The table lists surface energy and minimum direct gap for 8 films that contain oxygen. All values were calculated at the PBE level with CP2K 2026.2.

| crystal | crystal structure | film | surface energy (J/m²) | minimum direct gap (eV) |
|---|---|---|---|---|
| SnSiO4(110) | I4_1/amd | 11.6 Å | 0.952 | 1.736 |
| GeSnO4(100) | P-42_1m | 4.7 Å | 0.612 | 2.526 |
| LiTaO3(11-20) | R3c | 7.8 Å | 1.303 | 3.078 |
| HfWO4(100) | P2_1 | 14.9 Å | 1.077 | 0.342 |
| LaYO3(11-20) | P3m1 | 7.6 Å | 1.029 | 3.126 |
| ScAl2InO6(010) | P2_1/c | 5.1 Å | 0.822 | 2.216 |
| MgTiO3(0001) | R-3 | 14.0 Å | 1.849 | 2.517 |
| MgO(001) | rock salt | 10.5 Å | 0.952 | 3.533 |

The largest minimum direct gap in the table belongs to MgO(001), at 3.533 eV. The smallest belongs to HfWO4(100), at 0.342 eV. In these crystals, minimum direct gap and surface energy do not appear to be related in any clear way.